Computed volume per atom and formation energy for a set of crystals that contain zinc

The table below lists the volume per atom and formation energy of 21 crystals that contain zinc. All values were calculated with PBEsol in GPAW. A word of caution is in order. Calculations like these do not reveal whether all of these crystals can be made, and some are known only on paper.

```
crystal              volume per atom (Å³)  formation energy (eV/atom)
Zn2CdHg3Te6 (Cm)                   31.998                     -0.2662
ZnTe (zinc blende)                 27.809                     -0.4027
LiZnPTe2Se2 (C2)                   27.020                     -0.3283
Zn2Cd2TeSe3 (Cm)                   26.379                     -0.5170
Zn3Al3Sb2AsSe3 (Cm)                24.699                     -0.4270
MgZnSe2 (Pmn2_1)                   24.224                     -0.9277
SrZrZn4Sb4 (P2/m)                  24.025                     -0.2390
Zn4Te3Se (Pm-3m)                   21.493                     -0.1979
Zn2SnSe3 (Immm)                    20.768                     -0.3935
ZnCd3 (Cu3Au type)                 19.180                      0.0730
MgZn3Se4 (Pm-3m)                   18.798                     -0.6110
CsZn4AsN2 (P4/mmm)                 17.050                      0.0493
ZnPdP4 (Pc)                        16.752                     -0.2518
Ti3Zn (Cu3Au type)                 15.518                     -0.1272
ZnCo2S4 (spinel)                   15.292                     -0.6138
NbZn3 (Cu3Au type)                 14.543                     -0.1776
ZrZnO3 (I4/mcm)                    12.226                     -2.2557
ZnCd2F6 (Immm)                     12.079                     -2.1429
ZnCdC2O6 (R-3)                     10.291                     -1.4496
TiZnCo6C2 (P4/mmm)                 10.161                     -0.1841
ZnNi2O4 (spinel)                    9.702                     -1.0166
```

Among these crystals, the formation energy is highest for ZnCd3 and lowest for ZrZnO3, with values of 0.0730 eV/atom and -2.2557 eV/atom respectively. We find no clear connection between formation energy and volume per atom among these crystals. It is useful to divide the table into two groups. For the 3 crystals that contain oxygen, the mean formation energy is -1.5740 eV/atom. For the other crystals it is -0.4270 eV/atom.